Calculated minimum direct gaps for crystals that contain gallium

The table lists the minimum direct gaps of 6 crystals that contain gallium, calculated with optB88-vdW in SIESTA. All structures were relaxed with rev-vdW-DF2 before these calculations. The mean atomic mass is not a calculated result but follows from the formula.

```
crystal	structure	mean atomic mass (u)	minimum direct gap (eV)
Al2GaBN4	Pmm2	23.82	2.47
AlGa2BN4	P3m1	29.16	2.69
ScGa2BN4	P3m1	31.41	2.31
YGa2BN4	P3m1	36.90	1.71
Ga2InBN4	P3m1	40.14	0.97
Ga7InN8	Cmm2	44.68	0.99
```

Where the mean atomic mass is higher, the minimum direct gap is mostly smaller. For AlGa2BN4 and Al2GaBN4 the order is different: AlGa2BN4 has the higher mean atomic mass (29.16 u versus 23.82 u), while its minimum direct gap (2.69 eV) is larger than that of Al2GaBN4 (2.47 eV).